Computed volume per atom and density of selected elemental crystals

The following 10 elemental crystals were calculated with PBE+D4, using VASP. For each crystal the table shows the volume per atom and density.

| crystal | volume per atom (Å³) | density (g/cm³) |
|---|---|---|
| Al (fcc) | 15.83 | 2.83 |
| S (R-3m) | 16.46 | 3.23 |
| Se (Pm-3m) | 21.77 | 6.02 |
| Se (C2/m) | 22.05 | 5.95 |
| Se (Pbam) | 22.14 | 5.92 |
| S (P3_121) | 23.55 | 2.26 |
| S (P3_221) | 23.55 | 2.26 |
| Se (P3_221) | 24.35 | 5.39 |
| Se (P3_121) | 24.35 | 5.39 |
| Te (P3_121) | 32.01 | 6.62 |

Sorting the table by volume per atom does not bring the density into any recognizable order. To obtain the density, divide the mean atomic mass by the volume per atom. If the mass is given in u and the volume in Å³, a factor of 1.6605 converts the result to g/cm³. The volume per atom ranges from 15.83 Å³ for Al to 32.01 Å³ for Te.